### On the Young's modulus and transverse speed of sound of crystals that contain indium

This table holds calculated Young's modulus and transverse speed of sound for 8 crystals that contain indium, obtained with PBEsol in Quantum ESPRESSO 7.5.

\begin{tabular}{lrr}
\hline
crystal & Young's modulus (GPa) & transverse speed of sound (km/s) \\
\hline
Y2InN3 (Immm) & 245.4 & 3.81 \\
YAlIn2N4 (Cmmm) & 260.9 & 3.83 \\
Ga3InSb4 (P-43m) & 66.0 & 2.14 \\
AlGa2InO6 (R3) & 244.7 & 3.89 \\
Sc6InSnC2 (Fm-3m) & 207.2 & 4.28 \\
Ga2InCuO4 (P-6m2) & 170.8 & 3.12 \\
GaInAsP (Pmm2) & 92.5 & 2.69 \\
InAg3 (Cu3Au type) & 74.7 & 1.62 \\
\hline
\end{tabular}

On the whole, the Young's modulus rose with the transverse speed of sound, though not in every case. This did not hold for Sc6InSnC2 and Y2InN3. Sc6InSnC2 had a higher transverse speed of sound (4.28 km/s, against 3.81 km/s for Y2InN3), and yet its Young's modulus was lower: 207.2 GPa against 245.4 GPa. The lowest transverse speed of sound in the table belonged to InAg3 (1.62 km/s), the highest to Sc6InSnC2 (4.28 km/s). These results did not establish that all the crystals can be made, and some of them exist only on paper.